# Worked example: density, bulk modulus, Poisson's ratio and volume per atom of crystals of four elements

The density, bulk modulus, Poisson's ratio and volume per atom of 12 crystals of four elements were calculated with SevenNet-0 in SevenNet 0.13.0, and the results are collected in the following table.

| crystal | density (g/cm³) | bulk modulus (GPa) | Poisson's ratio | volume per atom (Å³) |
|---|---|---|---|---|
| ZrHfTiN3 (Imm2) | 8.810 | 285 | 0.33 | 11.297 |
| TiTaCo9Mo (P4mm) | 10.024 | 207 | 0.37 | 11.805 |
| ScTiBi2O6 (R3) | 7.503 | 98 | 0.33 | 13.429 |
| Ba3TiTa2O9 (P-3m1) | 7.694 | 155 | 0.28 | 13.895 |
| CsRbSb2O6 (Fm-3m) | 6.526 | 116 | 0.20 | 14.196 |
| Ti3Co2PdGe3 (Amm2) | 7.488 | 148 | 0.38 | 14.433 |
| Ba2Zr3PbO9 (P4/mmm) | 6.535 | 154 | 0.28 | 15.237 |
| Zr2HfWSi4 (Pm) | 8.140 | 159 | 0.36 | 16.756 |
| BaCo2AsP (I4mm) | 6.287 | 75 | 0.34 | 19.074 |
| K2CuAuO4 (Amm2) | 4.318 | 39 | 0.32 | 19.357 |
| Sr2NbBiO6 (Amm2) | 3.909 | 39 | 0.38 | 24.344 |
| Cu2SnPbTe4 (I-4) | 5.971 | 36 | 0.41 | 33.492 |

Broadly speaking, the crystals with a higher bulk modulus are also those with a higher density, though the link is a tendency rather than a rule. Ba2Zr3PbO9 and ScTiBi2O6 go against this tendency. Ba2Zr3PbO9 has the higher bulk modulus (154 GPa against 98 GPa), yet its density is lower: 6.535 g/cm³ against 7.503 g/cm³.